**Calculated ionisation energy, minimum direct gap and electron affinity of films that contain lithium**

Calculations with HSE06 in VASP 6.6.1 give the ionisation energy, minimum direct gap and electron affinity of the 14 films that contain lithium shown in the table. Structural relaxation preceded the calculations and was done with PBE.

| crystal | crystal structure | film | ionisation energy (eV) | minimum direct gap (eV) | electron affinity (eV) |
|---|---|---|---|---|---|
| LiCl(10-10) | wurtzite | 3.4 Å | 8.6 | 7.29 | 1.4 |
| LiI(10-10) | wurtzite | 7.9 Å | 7.3 | 5.44 | 1.9 |
| Li2ICl(11-20) | R-3m | 4.0 Å | 7.2 | 5.36 | 1.8 |
| LiAlO2(11-20) | R-3m | 12.7 Å | 7.0 | 5.10 | 1.9 |
| Li2PdH4(101) | I4/mmm | 14.7 Å | 6.3 | 3.03 | 3.5 |
| Li2Ga2TeSe3(11-20) | – | 8 Å, Te at the surface | 6.3 | 2.13 | 4.1 |
| LiGaSe2(11-20) | R3m | 16.2 Å | 6.1 | 1.60 | 4.5 |
| Li2S(110) | antifluorite | 8.1 Å | 6.1 | 4.54 | 1.6 |
| LiInTe2(110) | I-42d | 4.6 Å | 6.1 | 2.53 | 3.6 |
| LiMgH3(11-20) | R3c | 7.4 Å | 6.1 | 4.31 | 2.1 |
| Li3PSe4(100) | I-42m | 11.9 Å | 5.9 | 2.35 | 3.6 |
| Li4SeS(11-20) | R-3m | 8.3 Å | 5.9 | 4.18 | 1.7 |
| Li2Zn2AsP(11-20) | R3m | 4.1 Å | 4.6 | 2.27 | 2.3 |
| Li3Bi(10-11) | P6_3/mmc | 11.2 Å | 3.6 | 1.13 | 2.5 |

The minimum direct gap ranges from 1.13 eV for Li3Bi(10-11) to 7.29 eV for LiCl(10-10). In most cases the electron affinity is smaller where the minimum direct gap is larger. LiI(10-10) departs from this: its minimum direct gap is larger than that of Li2S(110) (5.44 eV against 4.54 eV), yet its electron affinity is larger (1.9 eV against 1.6 eV).